Band gaps for crystals that contain germanium

For 9 crystals that contain germanium, GPAW 26.7.0 calculations at the PBE0@PBE level give the band gaps shown below. The geometries come from an earlier relaxation with PBE. The mean atomic mass is not a calculated result. It follows from the formula.

| crystal | mean atomic mass (u) | band gap (eV) |
|---|---|---|
| Ge4TeSe3 (R3m) | 81.9 | 1.238 |
| ZrSi4GeN8 (Pm) | 27.7 | 4.600 |
| ZrGeO4 (P2_1/m) | 38.0 | 6.277 |
| ZnGeO2 (Pmn2_1) | 42.5 | 3.650 |
| SiGeO4 (Cc) | 27.5 | 6.811 |
| Ge4Te3Se (R3m) | 94.0 | 1.300 |
| Zr2HfGeSe8 (P-42m) | 88.8 | 1.476 |
| Si2GeSnO8 (Amm2) | 31.3 | 4.420 |
| HfGeO4 (Pmmm) | 52.5 | 3.413 |

Crystals with a larger band gap mostly have a lower mean atomic mass. ZrGeO4 and ZrSi4GeN8 break the pattern. The band gap of ZrGeO4 is larger (6.277 eV against 4.600 eV), but its mean atomic mass is higher (38.0 u against 27.7 u).